We calculated the minimum direct gap and mean nearest-neighbour distance for 8 crystals of space group I4/mmm using PBE+D4 in CP2K, and the results are gathered in the table.

| crystal | minimum direct gap (eV) | mean nearest-neighbour distance (Å) |
|---|---|---|
| Sr2ZnN2 | 0.778 | 2.124 |
| Ca4Sb2O | 1.182 | 2.678 |
| NaAgO | 1.411 | 2.160 |
| RbAgO | 1.484 | 2.335 |
| Bi2SeO2 | 1.486 | 2.524 |
| CsAgO | 1.503 | 2.387 |
| KAgO | 1.671 | 2.283 |
| CaO2 | 2.883 | 1.832 |

There is no clear trend linking the minimum direct gap to the mean nearest-neighbour distance in this set. Of all entries, CaO2 has the largest minimum direct gap (2.883 eV) and Sr2ZnN2 has the smallest minimum direct gap (0.778 eV).